Table of formation energy, density of states near the Fermi level and density for crystals that contain tin

The formation energy, density of states near the Fermi level and density were calculated for 14 crystals that contain tin. The method is r2SCAN. The program is the unnamed code.

| crystal | structure | formation energy (eV/atom) | DOS within 0.2 eV of the Fermi level (states/eV per atom) | density (g/cm³) |
|---|---|---|---|---|
| RhSn2 | fluorite | -0.408 | 0.36 | 8.8 |
| Ba2ScSnO6 | Fm-3m | -2.785 | 0.79 | 6.2 |
| Au2Sn | I4/mmm | -0.043 | 0.31 | 14.1 |
| PtSn | NiAs type | -0.608 | 0.35 | 12.8 |
| Sn3Sb | I-42d | 0.111 | 0.45 | 7.1 |
| TiPd2Sn | Heusler | -0.616 | 0.58 | 9.5 |
| Sn3Bi | I-42d | 0.127 | 0.46 | 8.0 |
| LuPd2Sn | Heusler | -0.903 | 0.41 | 11.4 |
| AuSn | NiAs type | -0.131 | 0.31 | 11.4 |
| SiSn3 | I-42d | 0.285 | 0.48 | 6.5 |
| NiPd2Sn4 | Cm | -0.333 | 0.36 | 9.0 |
| InSn | NiAs type | 0.111 | 0.50 | 6.7 |
| Ni3Sn | P6_3/mmc | -0.127 | 0.57 | 9.8 |
| NiCuAgSn | P2_1/m | 0.048 | 0.39 | 9.6 |

Crystals with a higher density mostly have a lower density of states near the Fermi level. The tendency does not hold for TiPd2Sn and Sn3Sb. The density of TiPd2Sn is higher (9.5 g/cm³, against 7.1 g/cm³ for Sn3Sb). Its density of states near the Fermi level is higher (0.58 states/eV per atom, against 0.45 states/eV per atom).